### Data for crystals of space group Cm: calculated minimum direct gap, volume per atom and formation energy

This table collects calculated minimum direct gap, volume per atom and formation energy for 13 crystals of space group Cm. The method throughout is PBE, and the program is CP2K.

```
crystal     minimum direct gap (eV)  volume per atom (Å³)  formation energy (eV/atom)
NaLuC4                         3.15                  15.6                      0.1940
GeSnSb4Se8                     0.30                  29.7                     −0.1923
Ge2Sb2S5                       0.46                  25.6                     −0.2004
Ge4SN4O                        2.25                  15.2                     −0.2675
AlGa2As3                       0.44                  23.8                     −0.3918
Al2Ga2AsP3                     1.23                  21.6                     −0.5165
SnPb2SeS2                      0.34                  27.9                     −0.5292
Al5GaAsP5                      1.87                  21.4                     −0.6134
Y2GaN3                         1.79                  15.9                     −1.1168
TiSiN2O                        2.03                  13.3                     −1.6992
ScGa3O6                        2.40                  11.7                     −2.2292
Y2VInO7                        3.06                  16.0                     −2.7405
ScAlO3                         4.13                  11.4                     −3.1435
```

The volume per atom and the minimum direct gap tend to run in opposite directions here. Where the volume per atom is larger, the minimum direct gap is mostly smaller. Y2VInO7 and TiSiN2O show an exception. The volume per atom is larger for Y2VInO7 (16.0 Å³, against 13.3 Å³ for TiSiN2O), yet the minimum direct gap of Y2VInO7 is larger: 3.06 eV against 2.03 eV. The same departure from the tendency also appears for NaLuC4 and ScGa3O6: the volume per atom of NaLuC4 is larger (15.6 Å³ versus 11.7 Å³), but its minimum direct gap is larger, at 3.15 eV compared with 2.40 eV. Of the crystals listed, GeSnSb4Se8 has the largest volume per atom, at 29.7 Å³, and ScAlO3 has the smallest volume per atom, at 11.4 Å³.